The table lists the band gaps of 13 crystals that contain nitrogen, calculated with PBEsol0 in PySCF 2.15.1. Structural relaxation preceded these calculations and used PBE. The mean atomic mass is not a calculated result but follows directly from the chemical formula.

```json
[
  {"crystal": "GaN", "structure": "zinc blende", "mean atomic mass (u)": 41.9, "band gap (eV)": 3.271},
  {"crystal": "Al2PN", "structure": "Pmc2_1", "mean atomic mass (u)": 24.7, "band gap (eV)": 2.007},
  {"crystal": "AlBN2", "structure": "P3m1", "mean atomic mass (u)": 16.5, "band gap (eV)": 6.188},
  {"crystal": "AlN", "structure": "wurtzite", "mean atomic mass (u)": 20.5, "band gap (eV)": 6.072},
  {"crystal": "Al2GaN3", "structure": "P3m1", "mean atomic mass (u)": 27.6, "band gap (eV)": 4.781},
  {"crystal": "InN", "structure": "zinc blende", "mean atomic mass (u)": 64.4, "band gap (eV)": 0.852},
  {"crystal": "Sc3InN4", "structure": "P-43m", "mean atomic mass (u)": 38.2, "band gap (eV)": 3.884},
  {"crystal": "GaAlN2", "structure": "P3m1", "mean atomic mass (u)": 31.2, "band gap (eV)": 4.536},
  {"crystal": "BN", "structure": "wurtzite", "mean atomic mass (u)": 12.4, "band gap (eV)": 7.269},
  {"crystal": "InAlN2", "structure": "P3m1", "mean atomic mass (u)": 42.5, "band gap (eV)": 2.544},
  {"crystal": "AlN", "structure": "zinc blende", "mean atomic mass (u)": 20.5, "band gap (eV)": 5.168},
  {"crystal": "InAlN2", "structure": "P-4m2", "mean atomic mass (u)": 42.5, "band gap (eV)": 2.761},
  {"crystal": "GaN", "structure": "wurtzite", "mean atomic mass (u)": 41.9, "band gap (eV)": 3.437}
]
```

The smallest band gap, 0.852 eV, belongs to InN, and the largest, 7.269 eV, to BN. Crystals with a higher mean atomic mass tend to have a smaller band gap. Compared with Al2PN, GaN (wurtzite) has a higher mean atomic mass (41.9 u against 24.7 u) but a larger band gap (3.437 eV against 2.007 eV), contrary to the trend. A mean band gap of 2.510 eV is found for the 4 crystals that contain indium, compared with 4.748 eV for all others. Along the series BN 7.269 eV, AlN (wurtzite) 6.072 eV, GaN (wurtzite) 3.437 eV, only one element changes, moving down a group, and the band gap falls at each step.